**Computed values of density and band gap for crystals that contain rubidium**

Calculations with PBE, run in VASP 6.6.1, provide the density and band gap of the 11 crystals that contain rubidium listed below.

```
crystal	density (g/cm³)	band gap (eV)
Cs3RbCl4 (P4/mmm)	3.6	4.92
Rb5ICl4 (P4/mmm)	2.9	3.86
RbBa4Sb3O (I4/mcm)	4.9	0.95
Rb2Hf2O5 (P4/mmm)	6.7	1.95
Rb2ScAgBr6 (Fm-3m)	4.0	2.75
RbNaTa4O12 (F-43m)	5.8	0.00
RbAu5 (P6/mmm)	13.0	0.00
CsRbK2I2Br2 (I-4m2)	3.1	3.82
RbKSeBr6 (I-4m2)	3.6	1.72
RbNbO3 (P4mm)	4.4	1.62
Rb6AlTlO6 (Cm)	4.5	1.37
```

The 5 crystals that contain oxygen have a mean band gap of 1.18 eV, compared with 2.84 eV for the others. As a rule, those crystals whose band gap is larger have a density that is lower. Not every crystal fits. Rb2Hf2O5 has a larger band gap than Rb6AlTlO6 (1.95 eV against 1.37 eV), but a higher density (6.7 g/cm³ against 4.5 g/cm³). Measured band gaps are usually larger than those obtained with PBE.